# Listing of band gap and effective electron mass for crystals that contain arsenic

We calculate band gap and effective electron mass for 6 crystals that contain arsenic with r2SCAN, using VASP 6.6.1, and list them below. All structures were relaxed with PBEsol before these calculations. The mean atomic mass is not a calculated result. It follows from the formula.

```
crystal	structure	mean atomic mass (u)	band gap (eV)	electron mass (mₑ)
Fe2SbAsS2	P2_1	62.08	0.807	4.3
B3Sb2As	Imm2	58.48	0.825	0.3
Lu2AsN	P3m1	109.72	1.239	0.3
Al6As5P	P3m1	47.29	1.738	0.3
Pb2Sb3AsO12	P312	58.14	2.369	0.4
CdAs2O6	P-31m	39.81	2.796	0.3
```

Of all entries, Fe2SbAsS2 shows the smallest band gap, 0.807 eV, and CdAs2O6 the largest band gap, 2.796 eV. Sorting by band gap roughly reverses the order by mean atomic mass: the larger the band gap, the lower the mean atomic mass, on the whole. Not every pair follows the rule. The band gap of Lu2AsN is larger than that of Fe2SbAsS2, 1.239 eV against 0.807 eV, yet its mean atomic mass, 109.72 u, is higher than that of Fe2SbAsS2, 62.08 u.